## Computed values for films that contain indium: electron affinity, ionisation energy and band gap

The following table gathers 9 films that contain indium. For each of them, the electron affinity, ionisation energy and band gap were obtained by calculation with vdW-DF-C09 in SIESTA 5.4.2. All crystal structures were first relaxed with a different method, namely PBEsol, and then used in these calculations.

| crystal | crystal structure | film | electron affinity (eV) | ionisation energy (eV) | band gap (eV) |
|---|---|---|---|---|---|
| RbInS2(110) | I-42d | 7.8 Å | 2.49 | 4.631 | 2.1 |
| Sc3In2N5(110) | I4/mmm | 9.1 Å | 3.33 | 4.109 | 0.8 |
| GaInSbN(11-20) | P3m1 | 3.9 Å | 3.44 | 4.857 | 1.4 |
| GaIn2AsP2(010) | Imm2 | 18.4 Å | 3.99 | 4.870 | 0.9 |
| InBAsP(11-20) | P3m1 | 3.7 Å | 4.29 | 5.369 | 1.1 |
| AlInCu2O4(010) | C2/m | 4.6 Å | 4.45 | 4.916 | 0.5 |
| GaInO3(0001) | R-3 | 9.4 Å | 4.61 | 6.496 | 1.9 |
| GaIn2As3(010) | Cc | 6.3 Å | 4.66 | 4.988 | 0.3 |
| In2O3(100) | Pbcn | 15.9 Å | 5.02 | 5.972 | 1.0 |

A higher ionisation energy mostly goes together with a larger electron affinity in this table, although some crystals depart from this. Exceptions exist, and RbInS2(110) and Sc3In2N5(110) provide one. Although RbInS2(110) has the higher ionisation energy of the two, 4.631 eV against 4.109 eV, its electron affinity of 2.49 eV is smaller than that of Sc3In2N5(110), 3.33 eV.

Of all the crystals in the table, GaInO3(0001) has the highest ionisation energy, 6.496 eV, and Sc3In2N5(110) the lowest, 4.109 eV. Taking the 3 crystals that contain oxygen on their own, we find a mean ionisation energy of 5.795 eV. For the remaining crystals the mean is 4.804 eV.